**Comparing minimum direct gaps across crystals of space group R-3m that contain oxygen**

For 10 crystals of space group R-3m that contain oxygen, we worked out the minimum direct gaps. The method was LDA, and the program was ABINIT 10.8.3. The table shows the values. The relaxation of the structures was done beforehand, with PBEsol. The column with the mean atomic mass needs no calculation. The formula is enough to find it.

```
crystal,mean atomic mass (u),minimum direct gap (eV)
Ba2CuIO2,82.85,2.1
Ba2CuBrO2,75.02,2.2
Ba2CuClO2,67.61,2.2
Rb2Sn2O3,65.19,1.0
InAgO2,63.67,1.0
HfSnO4,60.20,2.7
ZrHfO4,55.62,3.6
GaAgO2,52.40,1.9
GaCuO2,41.32,1.6
MgZnO2,30.42,3.0
```

There is no clear trend between mean atomic mass and minimum direct gap in this set of crystals. Calculations of this kind do not tell us if each crystal can be made. Some of these crystals are only known on paper.